The following table holds calculated values. It gives the maximum atomic spin moments for 17 crystals that contain rubidium. The calculations used r2SCAN in VASP. The geometries come from an earlier relaxation with PBE+U, a separate method. The mean atomic mass is not a result of the calculations. It follows from the formula of each crystal.

```
crystal	structure	max. spin moment of an atom (μB)	mean atomic mass (u)
Rb2Mn6O7	P4_2/mnm	4.5	41
RbFeSe2O8	P321	4.2	36
RbFeRhF6	Imma	3.8	40
RbZrFeF7	Cmcm	3.7	37
Rb2Mn2Bi2O7	P-3m1	3.7	62
RbMnW2O8	C2/c	3.7	53
RbFe4Ag3F12	Pm	3.7	43
Rb2Mn8O17	C2/m	3.0	33
RbCrGeO4	P6_3	2.8	39
Rb2CoTe2O6	C2/m	2.7	53
Rb4MnO4	P-1	2.7	51
Rb2CoAs2O7	P-42_1m	2.7	41
RbVRe2O8	P-3m1	2.3	53
RbCrAgO3	Pnma	2.0	49
CsRb2Ni2F9	P6_3/mmc	1.0	42
Rb2V2CuO7	Cc	0.6	37
Rb3NaV2O7	C222_1	0.0	38
```

The maximum atomic spin moment ranges from 0.0 μB for Rb3NaV2O7 to 4.5 μB for Rb2Mn6O7. Sorting these crystals by maximum atomic spin moment gives no clear pattern in the mean atomic mass.